# Computed change in volume per atom, distance to the site's neighbours and density of states near the Fermi level across point defects in crystals that contain sulfur

For 6 point defects in crystals that contain sulfur, the change in volume per atom, distance to the site's neighbours and density of states near the Fermi level were calculated with PBE using CP2K. The results are given below.

| crystal | crystal structure | defect | change in volume (%) | mean distance to neighbours (Å) | DOS within 0.4 eV of the Fermi level (states/eV per atom) |
|---|---|---|---|---|---|
| ZrWS4 | Pc | 6.25% Sb | 2.85 | 3.0504 | 0.45 |
| LaS | rock salt | 3.7% Se | 0.41 | 3.0243 | 0.45 |
| ReMoTe2S2 | Imm2 | Sb-doped, cell of 24 atoms | 7.49 | 2.7630 | 0.45 |
| ScS | Immm | 6.25% Zr, −0.75% biaxial strain in the (110) plane | 0.07 | 2.6125 | 0.51 |
| Ti2CuS4 | spinel | In-doped, cell of 28 atoms | 3.31 | 2.4548 | 0.60 |
| NbSF2 | P4/mmm | 25% Ta | -0.53 | 2.0042 | 0.49 |

As a rule, though with exceptions, the crystals with a higher density of states near the Fermi level have a smaller distance to the site's neighbours. ScS with 6.25% Zr and NbSF2 with 25% Ta run against this tendency: ScS with 6.25% Zr has the higher density of states near the Fermi level (0.51 states/eV per atom against 0.49 states/eV per atom), yet its distance to the site's neighbours is larger (2.6125 Å against 2.0042 Å).